# Crystals that contain cobalt: calculated elastic constant C44, elastic constant C33, shear modulus and bulk modulus

Calculations were carried out with UPET 0.3.1 at the PET-OMat-S level for 7 crystals that contain cobalt. The elastic constant C44, elastic constant C33, shear modulus and bulk modulus obtained are listed below.

| crystal | C44 (GPa) | C33 (GPa) | shear modulus (GPa) | bulk modulus (GPa) |
|---|---|---|---|---|
| Co2Rh2Ru (I4/mmm) | 166.26 | 293.9 | 131.87 | 196 |
| Co2Ni3Ru3 (P-4m2) | 142.77 | 293.4 | 101.51 | 207 |
| Co3Ni4Cu (P4mm) | 124.15 | 250.0 | 86.81 | 184 |
| Co3Ni2Cu2 (I4mm) | 113.19 | 231.4 | 79.71 | 173 |
| CoNi4Pd2Pt (P4mm) | 106.59 | 241.9 | 77.30 | 184 |
| TiNbCo2 (P4/mmm) | 70.02 | 275.6 | 62.12 | 181 |
| TiAlCoCu (P4mm) | 85.25 | 185.3 | 57.90 | 137 |

The shear modulus and the elastic constant C44 are found to rise together in most cases. Not every pair fits. For TiNbCo2 the shear modulus is 62.12 GPa and the elastic constant C44 is 70.02 GPa. For TiAlCoCu they are 57.90 GPa and 85.25 GPa. The elastic constant C44 of TiNbCo2 is lower, although its shear modulus is higher. The elastic constant C44 ranges from 70.02 GPa for TiNbCo2 to 166.26 GPa for Co2Rh2Ru.